Calculated density, formation energy and mean nearest-neighbour distance of crystals of space group P3m1 that contain gold

The following density, formation energy and mean nearest-neighbour distance of 16 crystals of space group P3m1 that contain gold come from calculations I ran in VASP with PBE. The mean atomic mass needs no calculation. I derived it from the formula of each crystal.

| crystal | density (g/cm³) | formation energy (eV/atom) | mean nearest-neighbour distance (Å) | mean atomic mass (u) |
|---|---|---|---|---|
| Au5Hg | 17.5 | 0.052 | 2.9232 | 197.6 |
| Ag2Au7Sn2Bi | 14.0 | -0.029 | 2.9169 | 170.1 |
| In2AgAu6Pd | 13.1 | -0.083 | 2.7584 | 162.6 |
| In3CuAg2Au9 | 12.8 | -0.030 | 2.7367 | 159.8 |
| La2Au2GePb | 10.2 | -0.768 | 2.9425 | 158.6 |
| GaAu | 12.0 | -0.068 | 2.7399 | 133.3 |
| InAgAuPd | 11.7 | -0.103 | 2.8155 | 131.5 |
| GaAuTe2 | 6.8 | -0.170 | 2.7048 | 130.5 |
| CuAuSnSb | 9.5 | -0.085 | 2.7297 | 125.2 |
| InCuAu | 11.4 | 0.010 | 2.7151 | 125.1 |
| CuAu2Br2Cl | 8.3 | 0.049 | 2.7279 | 108.8 |
| GaAuSe2 | 6.6 | -0.234 | 2.5154 | 106.2 |
| CuAuBr2 | 6.6 | -0.118 | 2.4687 | 105.1 |
| GaAuS2 | 6.2 | -0.221 | 2.3024 | 82.7 |
| GaAuO2 | 8.9 | -0.682 | 1.9788 | 74.7 |
| Na2AuBr2Cl | 4.8 | -1.053 | 2.8659 | 73.0 |

I find the largest value of formation energy for Au5Hg, 0.052 eV/atom, and the smallest for Na2AuBr2Cl, -1.053 eV/atom. I see a general tendency for density and formation energy to increase together. In2AgAu6Pd goes against this. Its density is higher than that of CuAu2Br2Cl (13.1 g/cm³ against 8.3 g/cm³), yet its formation energy is lower (-0.083 eV/atom against 0.049 eV/atom). I expect the volumes from PBE to be slightly too large and the densities therefore slightly too low.